# Formation energy and volume per atom across crystals of space group P2/c

For 9 crystals of space group P2/c we calculated the formation energy and volume per atom with LDA in VASP, and the results are gathered in the table below. While the other values are calculated, the mean atomic mass is read off from the composition given by the formula. LDA usually gives volumes slightly smaller than measured, and so densities that are slightly too high.

| crystal | formation energy (eV/atom) | mean atomic mass (u) | volume per atom (Å³) |
|---|---|---|---|
| MgWSe4 | -0.427 | 87.3 | 22.4 |
| SrLaSi4 | -0.589 | 56.5 | 21.1 |
| MgWS4 | -0.756 | 56.1 | 19.5 |
| LaTaO4 | -3.628 | 64.0 | 13.3 |
| HfTiO4 | -3.674 | 48.4 | 12.3 |
| NaInW2O8 | -2.390 | 52.8 | 12.0 |
| TaInO4 | -2.732 | 60.0 | 11.8 |
| YTaO4 | -3.684 | 55.6 | 11.8 |
| ScTaO4 | -3.590 | 48.3 | 11.3 |

On the whole, the volume per atom follows the formation energy: where the formation energy is higher, the volume per atom tends to be larger too. The tendency does not hold for TaInO4 and HfTiO4. Although the formation energy of TaInO4 is higher (-2.732 eV/atom against -3.674 eV/atom), its volume per atom is smaller than that of HfTiO4 (11.8 Å³ against 12.3 Å³). Taken as a group, the 6 crystals that contain oxygen have a mean volume per atom of 12.1 Å³, the others one of 21.0 Å³.